Distance to the site's neighbours, change in volume per atom and maximum gap near the Fermi level across chlorine-doped crystals

Below are 8 chlorine-doped crystals. For each one, the table shows the distance to the site's neighbours, change in volume per atom and maximum gap near the Fermi level that come out of our r2SCAN calculations in the unnamed plane-wave code.

```
crystal,crystal structure,defect,mean distance to neighbours (Å),change in volume (%),max. gap near the Fermi level (eV)
InBO3,R-3c,"Cl-doped, cell of 40 atoms",1.8520,5.30,3.030
SiN2,Pa-3,"Cl-doped, cell of 48 atoms",2.0957,2.50,2.654
Al2O3,R-3c,"Cl-doped, cell of 40 atoms",2.2240,5.74,6.418
Li3AsO4,Pmn2_1,"Cl-doped, cell of 32 atoms",2.3213,5.93,2.666
MgSb2O6,P4_2/mnm,"Cl-doped, cell of 36 atoms",2.3782,5.13,1.585
MgSe,zinc blende,"Cl-doped, cell of 54 atoms",2.6888,-0.07,3.202
Cd8Se3S5,P3m1,"Cl-doped, cell of 48 atoms",2.7981,1.26,1.026
KYS2,R-3m,"Cl-doped, cell of 52 atoms",2.9348,-0.26,2.791
```

Distance to the site's neighbours and change in volume per atom tend to pull in opposite directions here: a larger distance to the site's neighbours usually comes with a smaller change in volume per atom. Not every pair follows it. Cl-doped Li3AsO4 has a distance to the site's neighbours of 2.3213 Å and Cl-doped InBO3 one of 1.8520 Å, but the change in volume per atom of Cl-doped Li3AsO4 is 5.93 %, which is larger than the 5.30 % of Cl-doped InBO3.

Averaging the change in volume per atom over the 4 crystals that contain oxygen gives 5.53 %. Over the remaining crystals it gives 0.86 %. Cl-doped Li3AsO4 has the largest change in volume per atom in the table, 5.93 %, and Cl-doped KYS2 has the smallest, -0.26 %.